Computed volume per atom, density and formation energy in crystals that contain copper

For this exercise I calculated the volume per atom, density and formation energy of 10 crystals that contain copper with LDA, running SIESTA, and collected the results in the table below. I did not calculate the mean atomic mass. It comes directly from the chemical formula.

| crystal | volume per atom (Å³) | density (g/cm³) | mean atomic mass (u) | formation energy (eV/atom) |
|---|---|---|---|---|
| Ti3Cu5IrW (Amm2) | 13.08 | 10.63 | 83.7 | -0.083 |
| CuAg2Sn (P3m1) | 17.05 | 9.69 | 99.5 | 0.210 |
| Zn3Cu2Cl2O4 (I4/mmm) | 11.46 | 6.04 | 41.6 | -0.994 |
| CdCu2GeTe4 (I-42m) | 27.81 | 6.14 | 102.8 | -0.011 |
| In3CuP2Te2 (P-4m2) | 26.97 | 5.58 | 90.6 | -0.151 |
| InCuTe2 (I-42d) | 29.31 | 6.14 | 108.4 | -0.136 |
| NiCu (P4/mmm) | 10.38 | 9.77 | 61.1 | 0.057 |
| InCuSe2 (P-4m2) | 23.98 | 5.82 | 84.1 | -0.350 |
| Cu4I3Cl (P-43m) | 24.08 | 5.78 | 83.8 | -0.320 |
| Y3ScCu4 (Im-3m) | 18.18 | 6.46 | 70.7 | -0.190 |

On the whole, density rises with formation energy in this table, though not in every case. There are exceptions, such as In3CuP2Te2 and Zn3Cu2Cl2O4: In3CuP2Te2 has the higher formation energy (-0.151 eV/atom against -0.994 eV/atom), yet its density is lower (5.58 g/cm³ against 6.04 g/cm³). CuAg2Sn and Ti3Cu5IrW do not follow the tendency either: CuAg2Sn has the higher formation energy (0.210 eV/atom against -0.083 eV/atom), yet its density is lower (9.69 g/cm³ against 10.63 g/cm³). Of all entries, Ti3Cu5IrW has the highest density, at 10.63 g/cm³, and In3CuP2Te2 the lowest, at 5.58 g/cm³. Among the 3 crystals that contain indium, the density averages 5.85 g/cm³. The remaining crystals average 7.79 g/cm³. These results do not show that every crystal here can be made, and a few exist only on paper.